The table below lists lattice parameter c, minimum direct gap and mean nearest-neighbour distance for 8 crystals of space group P-4m2, calculated with PBEsol+D3(BJ) in Quantum ESPRESSO.

```
crystal	c (Å)	minimum direct gap (eV)	mean nearest-neighbour distance (Å)
ZnCdTe2	6.249	0.966	2.6496
GaAlSb2	6.059	0.633	2.6256
ZnCdSe2	5.855	0.797	2.4695
GaAlAs2	5.611	1.154	2.4327
CdZnS2	5.605	1.442	2.3550
GaAlP2	5.403	1.493	2.3414
CsLiSnN2	6.691	0.935	2.2797
GaAlN2	4.400	2.894	1.8986
```

The lattice parameter c is largest for CsLiSnN2, with 6.691 Å, and smallest for GaAlN2, with 4.400 Å. In most pairs of crystals, the one with the larger minimum direct gap has the smaller lattice parameter c.

For ZnCdTe2 and ZnCdSe2 the order is different: ZnCdTe2 has the larger minimum direct gap (0.966 eV versus 0.797 eV), while its lattice parameter c (6.249 Å) is larger than that of ZnCdSe2 (5.855 Å). Taking the 4 crystals that contain gallium separately, their mean lattice parameter c comes to 5.368 Å, while the others average 6.100 Å.